## The maximum gap near the Fermi level, change in volume per atom and distance to the site's neighbours of germanium-doped crystals

Each row of the table is one of 9 germanium-doped crystals, with its maximum gap near the Fermi level, change in volume per atom and distance to the site's neighbours as obtained from PBEsol calculations in VASP 6.6.1.

| crystal | crystal structure | defect | max. gap near the Fermi level (eV) | change in volume (%) | mean distance to neighbours (Å) |
|---|---|---|---|---|---|
| Si3SnO8 | Cmmm | Ge-doped, cell of 24 atoms | 2.9 | 2.309 | 1.89 |
| HfPN3 | Amm2 | Ge-doped, cell of 30 atoms | 0.9 | 2.229 | 1.87 |
| Li2SiO3 | Cmc2_1 | Ge-doped, cell of 36 atoms | 4.7 | 1.364 | 1.77 |
| GaAlN2 | Pmn2_1 | Ge-doped, cell of 32 atoms | 2.7 | 1.140 | 1.91 |
| Al4As3P | Amm2 | Ge-doped, cell of 32 atoms | 1.0 | 1.003 | 2.47 |
| AlInP2 | P-4m2 | Ge-doped, cell of 32 atoms | 0.7 | 0.291 | 2.42 |
| AlInO3 | R32 | Ge-doped, cell of 40 atoms | 2.2 | -0.670 | 1.98 |
| InAlN2 | I-42d | Ge-doped, +1.2% biaxial strain in the (001) plane, cell of 32 atoms | 1.3 | -0.698 | 1.96 |
| Al2GaSb3 | I-4m2 | Ge-doped, cell of 30 atoms | 0.6 | -1.518 | 2.47 |

The change in volume per atom ranges from -1.518 % for Ge-doped Al2GaSb3 to 2.309 % for Ge-doped Si3SnO8. Across most of the table, the crystals with a larger distance to the site's neighbours are the ones with a smaller change in volume per atom. Ge-doped InAlN2 and Ge-doped Al4As3P are one counterexample. The distance to the site's neighbours of Ge-doped Al4As3P (2.47 Å) is larger than that of Ge-doped InAlN2 (1.96 Å), but the change in volume per atom of Ge-doped Al4As3P (1.003 %) is larger than that of Ge-doped InAlN2 (-0.698 %). Among the crystals, 6 contain aluminium. Their mean change in volume per atom is -0.075 %, compared with 1.967 % for the remaining ones.